FLEUR calculations at the LDA level supplied the density of states near the Fermi level, net spin moment per atom and degree of spin polarisation near the Fermi level of the 6 crystals of space group P-62m collected here. The atomic positions and cell shapes were taken from PBEsol relaxations done beforehand. The mean atomic mass is not a calculated result. It follows directly from the chemical formula.

| crystal | mean atomic mass (u) | DOS within 0.2 eV of the Fermi level (states/eV per atom) | net moment per atom (μB) | degree of spin polarisation (%) |
|---|---|---|---|---|
| GdAgGe | 112.58 | 0.2 | 2.34 | 16 |
| MnRuAs | 76.98 | 0.7 | 1.26 | 15 |
| CoMoGe | 75.84 | 1.4 | 0.15 | 10 |
| Nb3Co3SiGe2 | 69.87 | 0.9 | 0.07 | 5 |
| GaFe6Ge2 | 61.12 | 1.0 | 1.19 | 24 |
| Fe6Ge2B | 54.57 | 0.7 | 1.31 | 37 |

- Crystals with a higher density of states near the Fermi level tend to have a smaller net spin moment per atom.
- CoMoGe and Nb3Co3SiGe2 do not fit the pattern. The density of states near the Fermi level of CoMoGe, 1.4 states/eV per atom, is higher than that of Nb3Co3SiGe2, 0.9 states/eV per atom, but its net spin moment per atom is larger: 0.15 μB versus 0.07 μB.
- Of all the crystals listed, GdAgGe has the largest net spin moment per atom (2.34 μB) and Nb3Co3SiGe2 the smallest net spin moment per atom (0.07 μB).